### Substitution energy, distance to the site's neighbours and change in volume per atom across silver-doped crystals, computed values

This report covers 10 silver-doped crystals. Their substitution energy, distance to the site's neighbours and change in volume per atom were obtained from PBEsol calculations carried out with GPAW.

```
crystal	crystal structure	defect	substitution energy (eV)	mean distance to neighbours (Å)	change in volume (%)
SiGeO4	Cmmm	Ag-doped, cell of 24 atoms	9.741	2.010	5.3
Cu2ZnSnSe4	I-42m	Ag-doped, cell of 32 atoms	0.327	2.564	1.5
LiBr	wurtzite	Ag-doped, cell of 36 atoms	2.584	2.658	0.9
Al5Cu	P-3m1	Ag-doped, cell of 24 atoms	0.178	2.753	1.5
Al2Cu	P-3m1	Ag-doped, +2% biaxial strain in the (0001) plane, cell of 27 atoms	0.176	2.771	0.8
Ti2CoAuGe2	Pmn2_1	Ag-doped, cell of 24 atoms	0.475	2.773	-0.2
Li	hcp	Ag-doped, cell of 72 atoms	-0.437	2.919	-1.4
Li5Tl2	R-3m	Ag-doped, cell of 28 atoms	0.503	3.027	-1.4
SnPb	R-3m	Ag-doped, cell of 32 atoms	-0.002	3.271	-1.2
GePb	P3m1	Ag-doped, cell of 24 atoms	0.496	3.435	-2.1
```

The change in volume per atom spans the range from -2.1 % for Ag-doped GePb to 5.3 % for Ag-doped SiGeO4. A smaller change in volume per atom is usually found in the crystals with a larger distance to the site's neighbours, although not in every case. Compare Ag-doped SnPb with Ag-doped Li. Although Ag-doped SnPb has a larger distance to the site's neighbours (3.271 Å versus 2.919 Å), its change in volume per atom is larger (-1.2 % versus -1.4 %). Each defect is neutral, and its energy is counted for atoms exchanged with the pure elements.